### Crystals of three elements and their density and mean nearest-neighbour distance

Below, 8 crystals of three elements are listed together with their density and mean nearest-neighbour distance. All values were computed in UPET with PET-OMAD-S.

```json
[
  {"crystal": "MgSnS2 (P4/mmm)", "density (g/cm³)": 4.12, "mean nearest-neighbour distance (Å)": 2.75},
  {"crystal": "CdGeP2 (R3m)", "density (g/cm³)": 4.51, "mean nearest-neighbour distance (Å)": 2.36},
  {"crystal": "SrBrF (P4/nmm)", "density (g/cm³)": 4.86, "mean nearest-neighbour distance (Å)": 2.72},
  {"crystal": "ZrTiC (R3m)", "density (g/cm³)": 5.63, "mean nearest-neighbour distance (Å)": 2.16},
  {"crystal": "B2SbAs (P3m1)", "density (g/cm³)": 5.77, "mean nearest-neighbour distance (Å)": 2.12},
  {"crystal": "Ga5Sb4As (P4/mmm)", "density (g/cm³)": 6.94, "mean nearest-neighbour distance (Å)": 2.97},
  {"crystal": "HfTa2C3 (P2/m)", "density (g/cm³)": 14.12, "mean nearest-neighbour distance (Å)": 2.23},
  {"crystal": "LiCdPt6 (P4/mmm)", "density (g/cm³)": 17.99, "mean nearest-neighbour distance (Å)": 2.71}
]
```

Mean nearest-neighbour distance and density do not appear to be related in any clear way here. For SrBrF and LiCdPt6, the mean nearest-neighbour distance is almost the same (2.72 Å versus 2.71 Å), whereas the density differs clearly (4.86 g/cm³ versus 17.99 g/cm³). The highest density in the table belongs to LiCdPt6 (17.99 g/cm³), the lowest density to MgSnS2 (4.12 g/cm³).